Calculated values of distance to the site's neighbours and change in volume per atom for point defects in crystals that contain silicon

Listed below are the distance to the site's neighbours and change in volume per atom of 11 point defects in crystals that contain silicon, each computed at the PET-OMAD-S level with UPET.

| crystal | crystal structure | defect | mean distance to neighbours (Å) | change in volume (%) |
|---|---|---|---|---|
| Ga4SiPb | R3m | As-doped, cell of 24 atoms | 2.8051 | -3.030 |
| ZrTiSi4 | F222 | Nb-doped, cell of 36 atoms | 2.6949 | -1.088 |
| Cu2HgSiTe4 | I-42m | Ga-doped, cell of 40 atoms | 2.7011 | -0.528 |
| Si | I4_1/amd | As-doped, −0.8% biaxial strain in the (001) plane, cell of 32 atoms | 2.4201 | 0.195 |
| SiSn | R3m | 4.76% Al | 2.6327 | 0.433 |
| Si3Ge | P-4m2 | As-doped, cell of 32 atoms | 2.4587 | 0.523 |
| Si3Ge4Sn | Cm | 16.7% Ga | 2.4321 | 0.643 |
| Pd2Pt2Si3Ge | Pm | 12.5% Au | 2.7174 | 0.763 |
| Ti3NiSi4 | Pm | 12.5% Ge | 2.6057 | 0.798 |
| TiTa2Si3Ge3 | C2 | 16.7% Hf | 2.7631 | 1.074 |
| BaSi2 | P4_332 | 12.5% Ga | 2.4926 | 1.157 |

Of the crystals in the table, As-doped Ga4SiPb had the largest distance to the site's neighbours (2.8051 Å) and As-doped Si the smallest distance to the site's neighbours (2.4201 Å). A comparison of the distance to the site's neighbours with the change in volume per atom revealed no systematic connection for these crystals.